Using PBE in the unnamed plane-wave code, outward shift of the neighbours, density of states near the Fermi level and defect formation energy were calculated for 9 nickel vacancies, and the table gives the results.

<table>
<tr><th>crystal</th><th>crystal structure</th><th>defect</th><th>mean outward shift of neighbours (Å)</th><th>DOS within 0.4 eV of the Fermi level (states/eV per atom)</th><th>defect formation energy (eV)</th></tr>
<tr><td>CoNi3Si8</td><td>R-3m</td><td>Ni vacancy (site 1 of 2), cell of 35 atoms</td><td>-0.118</td><td>0.265</td><td>2.5</td></tr>
<tr><td>Fe3CoNi8</td><td>Cmmm</td><td>Ni vacancy (site 1 of 3), cell of 23 atoms</td><td>-0.023</td><td>0.835</td><td>1.8</td></tr>
<tr><td>Co2NiSi6</td><td>I4/mmm</td><td>Ni vacancy, cell of 35 atoms</td><td>-0.083</td><td>0.272</td><td>2.4</td></tr>
<tr><td>Ni5Pt3Si8</td><td>Pm</td><td>Ni vacancy (site 4 of 5), cell of 31 atoms</td><td>-0.063</td><td>0.304</td><td>1.8</td></tr>
<tr><td>NiPdSi2</td><td>Pmn2_1</td><td>Ni vacancy, cell of 31 atoms</td><td>-0.031</td><td>0.303</td><td>1.9</td></tr>
<tr><td>Fe4CoNi3</td><td>Cmmm</td><td>Ni vacancy (next to 2 Co, 8 Fe and 2 Ni), cell of 31 atoms</td><td>-0.018</td><td>0.946</td><td>2.0</td></tr>
<tr><td>YNi5</td><td>P6/mmm</td><td>Ni vacancy (8-fold site), cell of 35 atoms</td><td>-0.031</td><td>1.148</td><td>1.7</td></tr>
<tr><td>MgNi4S8</td><td>R-3m</td><td>Ni vacancy (site 2 of 2), cell of 25 atoms</td><td>0.034</td><td>0.544</td><td>1.9</td></tr>
<tr><td>Ni2SiGe</td><td>P2_1/m</td><td>Ni vacancy (site 1 of 2), cell of 31 atoms</td><td>-0.040</td><td>0.327</td><td>1.6</td></tr>
</table>

The Ni vacancy in YNi5 shows the highest density of states near the Fermi level here (1.148 states/eV per atom), the Ni vacancy in CoNi3Si8 the lowest (0.265 states/eV per atom). As a rule, a higher density of states near the Fermi level goes with a larger outward shift of the neighbours in this table. The Ni vacancy in YNi5 runs against this: its density of states near the Fermi level is higher than that of the Ni vacancy in MgNi4S8 (1.148 states/eV per atom against 0.544 states/eV per atom), yet its outward shift of the neighbours, -0.031 Å, is smaller than the 0.034 Å of the Ni vacancy in MgNi4S8. On average, the density of states near the Fermi level is 0.294 states/eV per atom for the 5 crystals that contain silicon and 0.868 states/eV per atom for the others.